Here are the calculated volume per atom and density for 14 crystals of space group P-6m2, obtained with MACE-MPA-0 in MACE 0.3.16. For completeness: the mean atomic mass is derived from the formula alone.

```
crystal     volume per atom (Å³)  mean atomic mass (u)  density (g/cm³)
MnFe3                       10.3                    56            8.975
HfNb3N4                     11.0                    64            9.683
Co2Ni2SiGe                  11.2                    56            8.286
NiCu5                       11.8                    63            8.828
Cr6CoMo                     12.2                    58            7.911
MnMo3P4                     13.7                    58            7.060
Y5GaN6                      16.5                    50            5.021
CoCu2Se3                    19.8                    70            5.925
Cu3Te2Se                    24.1                    87            6.021
LuZr                        25.9                   133            8.524
Na6GeSe                     27.1                    36            2.215
Sn2TeSe                     30.5                   111            6.036
La2FeP2Se                   31.3                    79            4.200
GaIn2TlTe6                  35.5                   127            5.944
```

The volume per atom ranges from 10.3 Å³ for MnFe3 to 35.5 Å³ for GaIn2TlTe6. As a tendency, a higher density goes with a smaller volume per atom. Not every pair follows the tendency. Sn2TeSe has a higher density than Y5GaN6 (6.036 g/cm³ against 5.021 g/cm³), yet its volume per atom of 30.5 Å³ is larger than the 16.5 Å³ of Y5GaN6. The mean atomic mass is 111 u for Sn2TeSe and 50 u for Y5GaN6. That difference explains why Sn2TeSe is the denser crystal despite its larger volume per atom, since density is mean atomic mass divided by volume per atom. A further exception is LuZr compared with MnMo3P4. LuZr has the higher density (8.524 g/cm³ versus 7.060 g/cm³), while its volume per atom of 25.9 Å³ is larger than that of MnMo3P4, which is 13.7 Å³. LuZr takes up more room per atom than MnMo3P4 but is still the denser of the two. Its atoms are heavier on average (133 u against 58 u), and since density is mean atomic mass over volume per atom, this accounts for the result. Averaged over the 3 crystals that contain tellurium, the volume per atom is 30.0 Å³, against 17.3 Å³ for the rest. Whether each of these crystals can actually be made is not something these calculations show. Some are known only on paper.